### Table: Debye temperature, mean nearest-neighbour distance and elastic constant C44 for crystals of space group P3m1

The table below gives the Debye temperature, mean nearest-neighbour distance and elastic constant C44 of 12 crystals of space group P3m1, all calculated with SevenNet-0 in SevenNet 0.13.0.

```
crystal      elastic Debye temperature (K)  mean nearest-neighbour distance (Å)  C44 (GPa)
TaWMoP3                              337.8                                 2.47      101.5
PtRhRu2                              262.1                                 2.69       41.8
AlBPN                                555.3                                 1.78       33.2
Al2NiCu                              366.1                                 2.49       32.4
NaCoCuS2                             291.8                                 2.39       18.6
Zn6TeSe5                             225.2                                 2.50       17.2
Mg4TeSe3                             236.0                                 2.62       13.6
In3SbAs2                             167.3                                 2.70       13.5
Co3Pd4Sn4                            185.3                                 2.61       12.8
Cd6TeSe5                             156.4                                 2.70       10.4
Zn5PbSe6                             182.0                                 2.52        7.5
Ti2CoNi2Si4                          241.9                                 2.36        1.9
```

The elastic constant C44 ranges from 1.9 GPa for Ti2CoNi2Si4 to 101.5 GPa for TaWMoP3. As a tendency, a higher elastic constant C44 goes with a higher Debye temperature. Compare In3SbAs2 with Ti2CoNi2Si4: elastic constant C44 13.5 GPa against 1.9 GPa, Debye temperature 167.3 K against 241.9 K. The elastic constant C44 of In3SbAs2 is higher, and still its Debye temperature is lower.